### Films with (010) faces, computed ionisation energy and band gap

Below are the ionisation energy and band gap of 11 films with (010) faces, each obtained from an r2SCAN calculation in GPAW.

```
crystal         crystal structure              film  ionisation energy (eV)  band gap (eV)
CsGeBr2Cl(010)                 Cm             4.0 Å                     6.1          3.852
HfTiO4(010)              P2_12_12            10.1 Å                     7.0          3.234
PbCl2(010)                   Pnma             6.7 Å                     7.6          3.204
ScTaO4(010)                   P-1             5.1 Å                     4.0          3.100
Cd3Te2Se(010)                Imm2             6.7 Å                     5.7          1.867
MgCdHgTe3(010)               Imm2             9.2 Å                     5.6          1.703
Tl3AsSe2S(010)                 Cm             9.6 Å                     4.9          1.596
Cd2Pb3Se5(010)               C2/m            12.0 Å                     4.8          1.242
GaAlSb2(010)               Pmc2_1            22.5 Å                     4.8          0.813
GeSnTe2(010)                   Cm            12.9 Å                     4.8          0.809
Si3Sn(010)                   Fmm2  19.3 Å, H-capped                     4.4          0.604
```

For PbCl2(010) the ionisation energy is 7.6 eV, the highest ionisation energy listed. For ScTaO4(010) it is 4.0 eV, the lowest ionisation energy listed. Where the ionisation energy is higher, the band gap is usually larger too. One case against the trend: for Tl3AsSe2S(010) the ionisation energy is 4.9 eV and the band gap is 1.596 eV, for ScTaO4(010) the ionisation energy is 4.0 eV and the band gap is 3.100 eV. The higher ionisation energy here comes with the smaller band gap.